Survey of maximum zone-centre phonon frequency without LO shift, formation energy and minimum optical phonon frequency across crystals that contain barium

This table gives the maximum zone-centre phonon frequency without LO shift, formation energy and minimum optical phonon frequency of 9 crystals that contain barium. The values are results of calculations with SevenNet-0 in SevenNet 0.13.0. The mean atomic mass is not a result of the calculations. It follows directly from the formula.

```
crystal,"max. phonon at Γ, no LO shift (cm⁻¹)",mean atomic mass (u),formation energy (eV/atom),min. optical phonon at Γ (cm⁻¹)
BaCaScNbO6 (R3),759,41,-3.087,116.45
Ba2NbSnO6 (P4/mmm),517,58,-2.520,76.71
Ba3Cd3SiGe2 (R32),229,103,-0.478,44.76
BaSr2Ti3O9 (P-3m1),756,40,-3.160,-160.72
Ba3HfTi2O9 (Pmm2),697,55,-3.226,-211.79
BaZrAl2O6 (R32),755,38,-2.884,-227.75
BaInF3 (cubic perovskite),111,62,-2.445,-235.76
Ba3SnO4 (Amm2),433,74,-2.281,-255.73
BaPIO2 (Cmcm),672,65,-1.870,-441.26
```

Among these crystals, the maximum zone-centre phonon frequency without LO shift of BaCaScNbO6 is highest, namely 759 cm⁻¹. That of BaInF3 is lowest, namely 111 cm⁻¹. On the whole, the mean atomic mass is lower where the maximum zone-centre phonon frequency without LO shift is higher. This is a tendency, not a law. Not every pair follows this. BaCaScNbO6 has a maximum zone-centre phonon frequency without LO shift of 759 cm⁻¹, and BaZrAl2O6 one of 755 cm⁻¹. The mean atomic mass of BaCaScNbO6 is higher, however, at 41 u compared with 38 u. The same holds for Ba3SnO4 and BaInF3. The maximum zone-centre phonon frequency without LO shift of Ba3SnO4 is 433 cm⁻¹, and that of BaInF3 is 111 cm⁻¹. Thus Ba3SnO4 has the higher maximum zone-centre phonon frequency without LO shift. Its mean atomic mass of 74 u is nevertheless higher than the 62 u of BaInF3.

In the table, a negative phonon frequency stands for an imaginary frequency. An imaginary frequency means that the structure is not stable in this form.